**Table of minimum direct gap and ionisation energy for films that contain arsenic**

Using CP2K 2026.2 at the PBE+D4 level, we calculated the minimum direct gap and ionisation energy of 17 films that contain arsenic. The results are tabulated below. The crystal structures were relaxed beforehand with PBE.

```
crystal              crystal structure                     film  minimum direct gap (eV)  ionisation energy (eV)
Al4InAs2P3(010)                     Cm                    4.0 Å                     2.20                    5.91
Al5As3P2(11-20)                    R3m                    8.0 Å                     1.49                    5.44
InAs(110)                  zinc blende                    4.4 Å                     1.59                    5.14
GaCuAsBr(11-20)                    R3m                    6.1 Å                     1.05                    5.25
CdAs(001)                         Pbca                   12.2 Å                     0.49                    4.40
Al4SbAsP2(010)                      Cm                    8.1 Å                     1.32                    5.45
AlGa3SbAs3(11-20)                 P3m1                   10.3 Å                     1.03                    4.79
AlGa2As3(11-20)                   P3m1                    4.1 Å                     1.84                    5.23
GaCuAsCl(010)                       Cc                    3.9 Å                     2.18                    5.52
Al9SbAs2N6(100)                      –  10 Å, Sb at the surface                     1.38                    5.18
AlAs(110)                  zinc blende                   16.2 Å                     1.63                    5.38
Al8BiSbAs4P2(11-20)                  –   8 Å, Bi at the surface                     1.22                    5.09
Sr4As2O(100)                    I4/mmm                    9.7 Å                     0.57                    2.56
In2SbAs(100)                    Pmn2_1                    6.8 Å                     0.45                    4.69
Al3AsN2(100)                         –  10 Å, As at the surface                     1.38                    5.19
Al8SbAs4P2N(11-20)                   –    8 Å, N at the surface                     1.33                    5.26
Al9As2PN6(100)                       –   10 Å, P at the surface                     1.33                    5.27
```

There is a broad tendency for a higher ionisation energy to go with a larger minimum direct gap. For Al4SbAsP2(010) and InAs(110) the pattern is reversed: Al4SbAsP2(010) has the higher ionisation energy (5.45 eV vs 5.14 eV) but the smaller minimum direct gap (1.32 eV vs 1.59 eV). Another such case is Al5As3P2(11-20). Its ionisation energy is higher than that of AlGa2As3(11-20) (5.44 eV and 5.23 eV respectively), yet its minimum direct gap is smaller (1.49 eV as opposed to 1.84 eV). GaCuAsBr(11-20) and AlGa2As3(11-20) have almost the same ionisation energy (5.25 eV and 5.23 eV) but clearly different values of minimum direct gap (1.05 eV and 1.84 eV). In terms of minimum direct gap, the extremes are Al4InAs2P3(010) (2.20 eV) and In2SbAs(100) (0.45 eV).